Computed densities of states near the Fermi level of crystals that contain zirconium

Listed here are 14 crystals that contain zirconium with their densities of states near the Fermi level. These are calculated values, obtained with LAK in VASP, not measurements. All structures were first relaxed with PBEsol. Only then were the listed properties calculated, with a different method. Unlike the other columns, the mean atomic mass was not calculated but simply taken from the formula.

```
crystal       structure  mean atomic mass (u)  DOS within 0.2 eV of the Fermi level (states/eV per atom)
Zr2Hf3C4N           R3m                    78                                                      0.138
Zr2Hf3C4N            Cm                    78                                                      0.139
ZrHfTi2N4          Pmm2                    53                                                      0.268
Zr3TiN4            R-3m                    47                                                      0.320
ZrAgSi2          P4/nmm                    64                                                      0.378
ZrTiNbN3           P3m1                    46                                                      0.381
Zr2Hf3Si4N          R3m                    84                                                      0.403
ZrHfSiSe6          P3m1                    86                                                      0.415
ZrMo2       cubic Laves                    94                                                      0.494
ZrHfMo2N4          Pmm2                    65                                                      0.496
Zr2NbVSi4          Pmm2                    55                                                      0.531
ZrHf            WC type                   135                                                      0.626
ZrAlCu             Imma                    61                                                      1.057
ZrZn2       cubic Laves                    74                                                      1.171
```

The highest density of states near the Fermi level in the table belongs to ZrZn2 (1.171 states/eV per atom). The lowest density of states near the Fermi level belongs to Zr2Hf3C4N (R3m) (0.138 states/eV per atom). Sorting the table by the mean atomic mass leaves the density of states near the Fermi level without any clear pattern.